**Current results on electron affinity, surface energy, minimum direct gap and ionisation energy for films that contain oxygen**

This report covers 12 films that contain oxygen. For each of them I calculated the electron affinity, surface energy, minimum direct gap and ionisation energy with PBE in ABINIT 10.8.3, and the table gives the values.

```
crystal           crystal structure    film  electron affinity (eV)  surface energy (J/m²)  minimum direct gap (eV)  ionisation energy (eV)
BaSrO2(110)                  P4/mmm   8.2 Å                     1.2                   0.36                     1.84                     3.1
Al2CO(11-20)                  P-6m2   8.7 Å                     2.9                   1.21                     2.41                     5.1
YBiO3(11-20)                   P3m1   3.8 Å                     2.1                   0.46                     3.51                     5.4
CdO(110)                zinc blende   9.1 Å                     5.1                   0.69                     0.55                     5.7
KCaCO3F(11-20)                P-6m2  10.3 Å                     1.7                   0.41                     3.98                     5.7
ZrSiO4(110)                   F-43m   8.8 Å                     5.0                   1.41                     0.91                     5.9
CsClO3(100)                  Pmn2_1   6.6 Å                     1.1                   0.12                     5.34                     6.3
MgAlGaO4(11-20)                 R3m   4.8 Å                     3.7                   0.75                     2.70                     6.4
Li2NbBiO6(11-20)                R-3  10.5 Å                     6.3                   0.85                     0.91                     7.1
HfTiO4(100)                    P2_1   9.9 Å                     4.9                   1.23                     2.42                     7.3
TiO2(10-11)                  P3_121   7.8 Å                     4.5                   0.33                     3.50                     7.9
SiO2(100)                    rutile   4.2 Å                     4.3                   0.93                     4.62                     8.9
```

The electron affinity ranges from 1.1 eV for CsClO3(100) to 6.3 eV for Li2NbBiO6(11-20). Broadly, a crystal with a larger minimum direct gap has a smaller electron affinity in these results.

The trend does not hold for SiO2(100) and BaSrO2(110). Although the minimum direct gap of SiO2(100) is larger (4.62 eV compared with 1.84 eV), its electron affinity of 4.3 eV is larger than the 1.2 eV of BaSrO2(110). I also found TiO2(10-11) and Al2CO(11-20) to go against the trend. The minimum direct gap of TiO2(10-11) is larger, at 3.50 eV compared with 2.41 eV for Al2CO(11-20), but its electron affinity is larger, at 4.5 eV against 2.9 eV. The minimum direct gap of YBiO3(11-20), 3.51 eV, is close to that of TiO2(10-11), 3.50 eV. The electron affinity is not, since I get 2.1 eV and 4.5 eV.